**Calculated outward shift of the neighbours, maximum shift of a host atom and defect formation energy of point defects in crystals that contain indium**

Each of the 8 point defects in crystals that contain indium below appears with its outward shift of the neighbours, maximum shift of a host atom and defect formation energy. The values come from calculations with SevenNet-0 in SevenNet.

```
crystal,crystal structure,defect,mean outward shift of neighbours (Å),max. shift of a host atom (Å),defect formation energy (eV)
In2AsP,R3m,"As-on-P antisite, cell of 28 atoms",0.07,0.1,0.0
Ga2InAs3,Pm,"Ga-on-As antisite (site 3 of 6), cell of 24 atoms",-0.03,0.1,1.1
Ga2In2AsPN2,Pm,"As-on-In antisite (site 4 of 4), cell of 24 atoms",0.07,0.1,1.4
AlGaIn2O6,R3,"In-on-Ga antisite, cell of 40 atoms",0.11,0.2,0.7
AlIn5Sb2P4,P3m1,"Al-on-Sb antisite (site 2 of 2), cell of 36 atoms",-0.15,0.2,0.9
In2O3,R-3c,"O vacancy, cell of 29 atoms",-0.04,0.2,3.6
Al3Ga4InSb6As2,Pm,"Al vacancy (next to 2 As and 2 Sb), cell of 31 atoms",-0.17,0.3,1.6
In6Sb2AsP3,P3m1,"Sb vacancy (site 2 of 2), cell of 35 atoms",-0.46,0.5,1.2
```

A larger maximum shift of a host atom usually goes with a smaller outward shift of the neighbours, although the trend is not strict. One exception involves the In-on-Ga antisite in AlGaIn2O6 and the Ga-on-As antisite in Ga2InAs3. Although the In-on-Ga antisite in AlGaIn2O6 has the larger maximum shift of a host atom, with 0.2 Å against 0.1 Å, its outward shift of the neighbours of 0.11 Å is larger than that of the Ga-on-As antisite in Ga2InAs3, -0.03 Å. The outward shift of the neighbours ranges from -0.46 Å for the Sb vacancy in In6Sb2AsP3 to 0.11 Å for the In-on-Ga antisite in AlGaIn2O6. All defects here are neutral. Their energies assume that atoms are exchanged with the pure elements.